**Computed density and volume per atom of crystals of the Cu3Au type that contain platinum**

For 13 crystals of the Cu3Au type that contain platinum, we calculated density and volume per atom with PBE as implemented in VASP, and the results are collected below. Unlike the other columns, the mean atomic mass needs no calculation, since the formula fixes it.

| crystal | density (g/cm³) | mean atomic mass (u) | volume per atom (Å³) |
|---|---|---|---|
| Pt3Pb | 18.694 | 198 | 17.6 |
| Au3Pt | 18.857 | 196 | 17.3 |
| Ag3Pt | 12.619 | 130 | 17.1 |
| LuPt3 | 18.503 | 190 | 17.1 |
| Pt3Sn | 17.470 | 176 | 16.7 |
| ScPt3 | 16.277 | 158 | 16.1 |
| Pt3Ir | 21.056 | 194 | 15.3 |
| Pd3Pt | 13.930 | 129 | 15.3 |
| Al3Pt | 7.551 | 69 | 15.2 |
| VPt3 | 17.580 | 159 | 15.0 |
| FePt3 | 17.840 | 160 | 14.9 |
| CuPt3 | 18.242 | 162 | 14.8 |
| Cu3Pt | 12.342 | 96 | 13.0 |

Looking at the density, Pt3Ir sits at the top with 21.056 g/cm³, while Al3Pt is at the bottom with 7.551 g/cm³. The density and the mean atomic mass move in the same direction for most of these crystals, with a higher density generally meaning a higher mean atomic mass. Look at Pt3Ir and Pt3Pb to see that the rule is not strict: Pt3Ir has a higher density (21.056 g/cm³ against 18.694 g/cm³), but a lower mean atomic mass (194 u against 198 u). Pt3Pb has heavier atoms than Pt3Ir, yet it is less dense. That is because its atoms take up more room: 17.6 Å³ per atom compared with 15.3 Å³. In the series Cu3Pt 12.342 g/cm³, Ag3Pt 12.619 g/cm³, Au3Pt 18.857 g/cm³, only one element changes, moving down its group, and the density rises at every step.